**Crystals that contain germanium, calculated density and volume per atom**

For 8 crystals that contain germanium, the table gives the density and volume per atom, as calculated with SOGGA in VASP. Unlike the other columns, the mean atomic mass is not a result of the calculations but of the formula.

```
crystal             density (g/cm³)  mean atomic mass (u)  volume per atom (Å³)
Mn3Ge (P6_3/mmc)              8.635                  59.4                  11.4
Pd2Ge (P-62m)                10.884                  95.2                  14.5
TiPdGe (P-62m)                8.312                  75.6                  15.1
IrGe (Pnma)                  14.434                 132.4                  15.2
CoCu2GeSe4 (I-42m)            5.868                  71.8                  20.3
CaCu2GeSe4 (I-42m)            4.995                  69.5                  23.1
Ge3Te2Se (P-3m1)              6.440                  92.0                  23.7
CdGeAs2 (I-42d)               5.617                  83.7                  24.7
```

- In most cases, the crystal with the higher density has the smaller volume per atom.
- Counterexample: IrGe and Mn3Ge. Density: 14.434 g/cm³ and 8.635 g/cm³. Volume per atom: 15.2 Å³ and 11.4 Å³. So IrGe has the higher density and yet the larger volume per atom.
- Mean atomic mass: 132.4 u for IrGe, 59.4 u for Mn3Ge. Since density equals mean atomic mass over volume per atom, the heavier atoms of IrGe make it denser than Mn3Ge despite its larger volume per atom.
- Volume per atom: maximum 24.7 Å³ (CdGeAs2), minimum 11.4 Å³ (Mn3Ge).